# Computed values of density and minimum optical phonon frequency for crystals that contain phosphorus

UPET calculations at the PET-OMat-S level were carried out for 18 crystals that contain phosphorus, and the resulting density and minimum optical phonon frequency are tabulated below.

```
crystal    structure  density (g/cm³)  min. optical phonon at Γ (cm⁻¹)
Mn2CoAuP2     Pmn2_1             8.86                               14
TaVP2         P4/mmm             7.84                             -129
Hf3P2S3        P-62m             7.36                               64
FeAgP          P-62m             7.20                              -94
In6PN5            Cm             6.22                               52
LuFe4P12        Im-3             5.46                               42
Zn3InAs2P      P-6m2             5.42                              -28
In4Sb3P         P3m1             5.23                               24
Ga6As4PN        Pmm2             5.05                               56
AlIn2Sb2P       P3m1             4.76                               32
Ga2InAsP2      I-4m2             4.58                               67
CsZr2P2       I4/mmm             4.01                               36
Li2FeCoP2      P-4m2             4.01                              233
Ca3BiP         Pm-3m             3.75                               31
Al2InAsP2      I-4m2             3.61                               79
GaAlP2        Pmc2_1             3.15                               73
AlP             Pa-3             2.52                              131
KMgP          P4/nmm             2.06                              103
```

The minimum optical phonon frequency is mostly lower where the density is higher. An exception is formed by Hf3P2S3 and Ca3BiP: the density of Hf3P2S3 (7.36 g/cm³) is higher than that of Ca3BiP (3.75 g/cm³), yet its minimum optical phonon frequency (64 cm⁻¹) is higher than that of Ca3BiP (31 cm⁻¹). The density ranges from 2.06 g/cm³ for KMgP to 8.86 g/cm³ for Mn2CoAuP2. The mean density amounts to 3.51 g/cm³ among the 4 crystals that contain aluminium and to 5.50 g/cm³ among the rest. In the table of phonon frequencies, a negative value is used to denote an imaginary frequency, and such a frequency indicates that the structure is not stable in this form.